**Calculated change in volume per atom and distance to the site's neighbours for point defects in crystals that contain nickel**

This table gives calculated change in volume per atom and distance to the site's neighbours of 10 point defects in crystals that contain nickel. The calculations were done with PET-OMat-S in UPET.

| crystal | crystal structure | defect | change in volume (%) | mean distance to neighbours (Å) |
|---|---|---|---|---|
| ZrNi4Sn | F-43m | Ga-doped, cell of 24 atoms | −1.42 | 2.855 |
| NiPtSi | P-62m | In-doped, cell of 27 atoms | 2.46 | 2.730 |
| InNi | CsCl type | 12.5% Co | −0.10 | 2.723 |
| FeNi3Pt2 | P4/mmm | 12.5% Ag | 0.45 | 2.690 |
| Ni2Ge | P6_3/mmc | 8.33% Cd | 1.43 | 2.636 |
| FeCoNiPd | Pmmm | 25% Cu | 0.61 | 2.617 |
| CoNi2Si6 | P-3m1 | 16.7% In | 10.05 | 2.609 |
| Co3Ni4Cu3 | P3m1 | 16.7% Fe | 0.37 | 2.494 |
| CoNiB | Ima2 | 12.5% Mn | 0.91 | 2.481 |
| Mn6Ni16Ge7 | Fm-3m | Ga-doped, cell of 29 atoms | 0.42 | 2.350 |

Compared crystal by crystal, distance to the site's neighbours and change in volume per atom follow no recognizable pattern.